Calculations with r2SCAN in VASP gave the Fermi velocity and density of states near the Fermi level shown here. The table contains 8 crystals that contain zirconium. These calculations start from structures relaxed with PBEsol. The mean atomic mass was taken from the formula, not from the calculations.

```
crystal  structure  mean Fermi velocity (×10⁵ m/s)  DOS within 0.2 eV of the Fermi level (states/eV per atom)  mean atomic mass (u)
ZrNb3         P2/m                             3.7                                                        1.4                  92.5
ZrNb2       I4/mmm                             3.5                                                        1.4                  92.3
ZrTa2       I4/mmm                             4.0                                                        1.2                 151.0
LiZr        P4/nmm                             2.6                                                        0.8                  49.1
Zr2Pd       I4/mmm                             4.7                                                        0.6                  96.3
ZrWSi2        Pmmm                             5.8                                                        0.5                  82.8
MgZrBi2       R-3m                             5.3                                                        0.3                 133.4
ZrCrN2        R-3m                             7.1                                                        0.2                  42.8
```

In most cases, the crystal with the higher Fermi velocity has the lower density of states near the Fermi level. Some pairs break this pattern. ZrNb3 and LiZr form an exception. The Fermi velocity of ZrNb3 is 3.7 ×10⁵ m/s, against 2.6 ×10⁵ m/s for LiZr. The density of states near the Fermi level of ZrNb3 is 1.4 states/eV per atom, which is higher than the 0.8 states/eV per atom of LiZr.